Computed density, Debye temperature and Poisson's ratio for a set of crystals of space group P-3m1 that contain copper

For 13 crystals of space group P-3m1 that contain copper, the density, Debye temperature and Poisson's ratio listed here were obtained from calculations with r2SCAN, carried out in the unnamed plane-wave code.

| crystal | density (g/cm³) | elastic Debye temperature (K) | Poisson's ratio |
|---|---|---|---|
| AlGaCu2O4 | 5.7 | 556.25 | 0.3157 |
| ScAlCu2O4 | 4.8 | 526.40 | 0.3357 |
| ScGaCu2O4 | 5.4 | 466.52 | 0.3466 |
| AlInCu2O4 | 5.9 | 438.83 | 0.3508 |
| AlCu2Ru | 8.2 | 424.58 | 0.3198 |
| ScInCu2O4 | 5.5 | 401.89 | 0.3615 |
| GaInCu2O4 | 6.4 | 394.15 | 0.3609 |
| Sc3CoCu2 | 5.5 | 374.74 | 0.3155 |
| AlCu2Pt | 10.8 | 352.80 | 0.3230 |
| AlCu2Ag | 7.8 | 328.59 | 0.3440 |
| CuPdSn2 | 8.7 | 249.31 | 0.3467 |
| CuAgSn2 | 8.1 | 231.09 | 0.3262 |
| CuAuSn2 | 10.0 | 218.31 | 0.3398 |

The values of density lie between 4.8 g/cm³, found for ScAlCu2O4, and 10.8 g/cm³, found for AlCu2Pt. Crystals with a higher density tend, on the whole, to have a lower Debye temperature. The tendency does not hold for AlCu2Ru and Sc3CoCu2. With a density of 8.2 g/cm³, AlCu2Ru lies above Sc3CoCu2 at 5.5 g/cm³, yet the Debye temperature of AlCu2Ru is higher, with 424.58 K against 374.74 K. The mean density is 5.6 g/cm³ for the 6 crystals that contain oxygen, as against 8.4 g/cm³ for the rest of the table. Although the density of AlCu2Ru (8.2 g/cm³) is close to that of CuAgSn2 (8.1 g/cm³), their Debye temperatures differ markedly: 424.58 K against 231.09 K. The density increases at every step of the series ScAlCu2O4 4.8 g/cm³, ScGaCu2O4 5.4 g/cm³, ScInCu2O4 5.5 g/cm³, in which a single element is replaced by the next one down its group. It should be borne in mind that such calculations do not establish whether all these crystals can be made. Some of them are purely hypothetical.